# Calculated volume per atom and density of crystals that contain bismuth

Listed here are 17 crystals that contain bismuth together with their volume per atom and density. All values were obtained from vdW-DF-C09 calculations carried out in SIESTA.

| crystal | volume per atom (Å³) | density (g/cm³) |
|---|---|---|
| BiFeO3 (R3c) | 12.1 | 8.6 |
| ScFeBi2O6 (R-3) | 12.8 | 7.9 |
| Sr2TaBiO6 (P2_1/c) | 14.9 | 7.4 |
| Ba2TaBiO6 (R-3) | 15.7 | 8.1 |
| Ba2BiSbO6 (R-3) | 15.9 | 7.3 |
| CuBiO2 (Immm) | 16.4 | 7.7 |
| FeMoBiP (Pm) | 16.6 | 9.8 |
| BaBiO3 (R-3) | 16.8 | 7.8 |
| In2Ni3Bi2 (C2/m) | 19.1 | 10.2 |
| AgBiS2 (Amm2) | 22.5 | 7.0 |
| GeBiSbSe4 (R3m) | 25.3 | 6.7 |
| NaBiSe2 (R-3m) | 26.6 | 6.1 |
| GaInBiAs (Cm) | 30.4 | 6.4 |
| GaBi (zinc blende) | 32.6 | 7.1 |
| CsBiSe2 (R-3m) | 33.0 | 6.3 |
| BiSbTe3 (R3m) | 33.6 | 7.1 |
| Sr4Bi3 (I-43d) | 36.1 | 6.4 |

Across the table, the density is usually lower where the volume per atom is larger. Compared with Sr2TaBiO6, In2Ni3Bi2 has a larger volume per atom (19.1 Å³ versus 14.9 Å³) but a higher density (10.2 g/cm³ versus 7.4 g/cm³), contrary to the general pattern. Because density is mean atomic mass divided by volume per atom, a larger volume can be outweighed by heavier atoms. This is the case for In2Ni3Bi2, whose atoms average 118 u against 66 u for Sr2TaBiO6, making it the denser crystal. At 36.1 Å³, Sr4Bi3 has the largest volume per atom in the table, and BiFeO3, at 12.1 Å³, has the smallest. The 7 crystals that contain oxygen have a mean volume per atom of 14.9 Å³, compared with 27.6 Å³ for the rest. In terms of volume per atom, FeMoBiP (16.6 Å³) and BaBiO3 (16.8 Å³) are almost indistinguishable. Their density, however, is 9.8 g/cm³ and 7.8 g/cm³ respectively.